# Band gaps, crystals that contain strontium

10 crystals that contain strontium with their band gaps, calculated with PBE in GPAW. Prior structure relaxation: PBEsol. Mean atomic mass comes from the formula alone. Some of these crystals exist only on paper, and calculations of this kind cannot tell whether they can be made.

<table>
<tr><th>crystal</th><th>structure</th><th>band gap (eV)</th><th>mean atomic mass (u)</th></tr>
<tr><td>SrF2</td><td>Pnma</td><td>7.4</td><td>41.9</td></tr>
<tr><td>Sr2ZrHfO6</td><td>Amm2</td><td>3.6</td><td>54.1</td></tr>
<tr><td>SrHf2PbO6</td><td>P4/mmm</td><td>3.3</td><td>74.8</td></tr>
<tr><td>BaSrZrTiO6</td><td>P4/n</td><td>2.5</td><td>46.0</td></tr>
<tr><td>Sr2TaBiO6</td><td>Amm2</td><td>1.2</td><td>66.1</td></tr>
<tr><td>BaSrWMoO6</td><td>P4mm</td><td>0.0</td><td>60.1</td></tr>
<tr><td>Sr2Au2BiAs</td><td>Amm2</td><td>0.0</td><td>142.2</td></tr>
<tr><td>Sr2CuBiO6</td><td>Fm-3m</td><td>0.0</td><td>54.4</td></tr>
<tr><td>SrTiNi2Bi2</td><td>R3m</td><td>0.0</td><td>111.8</td></tr>
<tr><td>SrPd2As2</td><td>P4/nmm</td><td>0.0</td><td>90.1</td></tr>
</table>

Mean atomic mass hardly separates Sr2ZrHfO6 and Sr2CuBiO6 (54.1 u, 54.4 u), but band gap does (3.6 eV, 0.0 eV). Crystals with a higher mean atomic mass mostly have a smaller band gap.

Against the trend, SrHf2PbO6 has a higher mean atomic mass than Sr2CuBiO6, 74.8 u against 54.4 u, while its band gap of 3.3 eV is larger than the 0.0 eV of Sr2CuBiO6. Averaged over the 4 crystals that contain bismuth, band gap is 0.3 eV. The remaining crystals average 2.8 eV.